Calculations with CP2K at the PBE level furnish the mean nearest-neighbour distance, density and density of states near the Fermi level of the 15 crystals of space group P3m1 collected in the following table.

| crystal | mean nearest-neighbour distance (Å) | density (g/cm³) | DOS within 0.2 eV of the Fermi level (states/eV per atom) |
|---|---|---|---|
| AlGa3Sb3As | 2.6194 | 4.895 | 0.042 |
| Ga2InBAs4 | 2.3750 | 5.136 | 0.050 |
| Ga3AsPN | 2.2179 | 4.852 | 0.096 |
| Si4Ge2SnC3 | 2.0238 | 4.335 | 0.143 |
| Al3NiAg | 2.4967 | 5.175 | 0.201 |
| Al3CuPt | 2.4960 | 7.123 | 0.206 |
| GeSnPb4 | 2.8980 | 7.152 | 0.232 |
| Si5Pb3 | 2.5078 | 5.780 | 0.252 |
| NbMo2CN2 | 2.1923 | 8.437 | 0.328 |
| TaW2MoN4 | 2.1712 | 14.138 | 0.331 |
| ZrTaWC3 | 2.2272 | 11.925 | 0.344 |
| TaNbGe | 2.6604 | 10.400 | 0.535 |
| WMoN2 | 1.9936 | 10.772 | 0.659 |
| ZrNbSi | 2.5816 | 6.000 | 0.663 |
| TiTaC | 2.1544 | 9.883 | 0.987 |

The extremes of density of states near the Fermi level are found in TiTaC (0.987 states/eV per atom) and AlGa3Sb3As (0.042 states/eV per atom). A higher density of states near the Fermi level tends to accompany a higher density in this table. Compare ZrNbSi with TaW2MoN4: the density of states near the Fermi level is higher for ZrNbSi (0.663 states/eV per atom, against 0.331 states/eV per atom), whereas the density is lower (6.000 g/cm³, against 14.138 g/cm³). With densities of states near the Fermi level of 0.328 states/eV per atom and 0.331 states/eV per atom, NbMo2CN2 and TaW2MoN4 are hardly distinguishable in this respect, yet the density is 8.437 g/cm³ for the one and 14.138 g/cm³ for the other. With PBE, calculated volumes are generally a little larger than measured ones, and the densities correspondingly a little smaller.